Crystals of four elements: density, formation energy and mean nearest-neighbour distance

For 10 crystals of four elements, we calculated the density, formation energy and mean nearest-neighbour distance with PET-OMAD-S, running UPET. Here is what came out. The mean atomic mass needs no calculation, since the formula fixes it.

```
crystal,structure,mean atomic mass (u),density (g/cm³),formation energy (eV/atom),mean nearest-neighbour distance (Å)
Pt2Ir2Si3Ge,Pm,116.4,13.1,-0.6898,2.41
Zn2PbTe2Se,Imm2,112.0,6.0,-0.3296,2.63
Li3NbTe3S,R3m,66.1,3.5,-0.7452,2.45
Li2GaPTe,P4/mmm,48.4,4.1,-0.4655,2.54
Zn2Cd3Se2S3,R3m,72.2,5.0,-0.6539,2.42
Li2In2Te3S,C2,82.3,4.6,-0.6647,2.55
SrZnCdAs2,P3m1,83.1,5.9,-0.6123,2.72
SrCaAsI,Pmm2,82.4,3.2,-1.1597,2.91
Li4Zn4AsP3,P-43m,38.1,4.0,-0.5396,2.47
GaIn4Sb4As,R3m,109.1,5.6,-0.0902,2.72
```

Of the crystals in the table, SrCaAsI has the largest mean nearest-neighbour distance, at 2.91 Å, and Pt2Ir2Si3Ge the smallest, at 2.41 Å. As far as this table goes, the mean atomic mass and the mean nearest-neighbour distance look unrelated.